Below are 6 crystals that contain gallium with their transverse speed of sound, Young's modulus, elastic constant C12 and density, as calculated using MACE 0.3.16 with MACE-MPA-0.

```
crystal	structure	transverse speed of sound (km/s)	Young's modulus (GPa)	C12 (GPa)	density (g/cm³)
GaIn2BiO6	R3	2.59	137	127	7.69
AlGaIn2Sb4	P-42m	2.01	54	37	5.14
Sc3Zn2GaO8	R-3m	3.90	184	118	4.61
KGaO2	R-3m	3.43	140	88	4.66
YGaN2	P4/mmm	3.80	221	67	6.04
ZrGaCo2	Heusler	3.01	198	145	8.35
```

Of all entries, Sc3Zn2GaO8 has the highest transverse speed of sound at 3.90 km/s, while AlGaIn2Sb4 has the lowest at 2.01 km/s. By and large, Young's modulus increases along with transverse speed of sound across these crystals. One exception: Sc3Zn2GaO8 has the higher transverse speed of sound (3.90 km/s against 3.80 km/s for YGaN2), yet its Young's modulus (184 GPa) is lower than that of YGaN2 (221 GPa).